Below are 16 crystals of space group Pm. Their bulk modulus, longitudinal speed of sound and Young's modulus come from PBE calculations run in VASP.

```
crystal	bulk modulus (GPa)	longitudinal speed of sound (km/s)	Young's modulus (GPa)
Pt3IrSi4	189.6	4.91	208.6
Ga2In2AsN3	104.8	5.29	128.6
AlInB2N4	177.0	7.94	191.7
YGaH2O4	115.3	6.03	110.2
Al2GaInSb2As2	49.4	4.32	69.8
MgZnCdHgSe4	46.5	3.59	45.9
AlInSbAs	48.2	4.18	65.8
ScAl2GaN4	169.2	8.41	210.5
GaAl3N4	189.0	9.36	290.2
NbW2Mo	259.0	5.42	300.6
SrPbS2O6	51.4	4.06	60.7
Al3GaP2N2	119.5	7.96	168.5
Al2Ga2Sb2AsP	55.8	4.80	82.5
Al2Ga2Sb3As	50.9	4.45	77.1
Si2Ge3SnN8	167.5	7.50	194.4
SiGe	74.4	6.23	132.7
```

The Young's modulus ranges from 45.9 GPa for MgZnCdHgSe4 up to 300.6 GPa for NbW2Mo. Crystals with a higher bulk modulus mostly have a higher Young's modulus as well, though not in every case. YGaH2O4 and SiGe go the other way. Although the bulk modulus of YGaH2O4 is higher (115.3 GPa versus 74.4 GPa), its Young's modulus of 110.2 GPa is lower than the 132.7 GPa found for SiGe. Averaged over the 4 crystals that contain antimony, the Young's modulus is 73.8 GPa. Over the rest it is 170.2 GPa.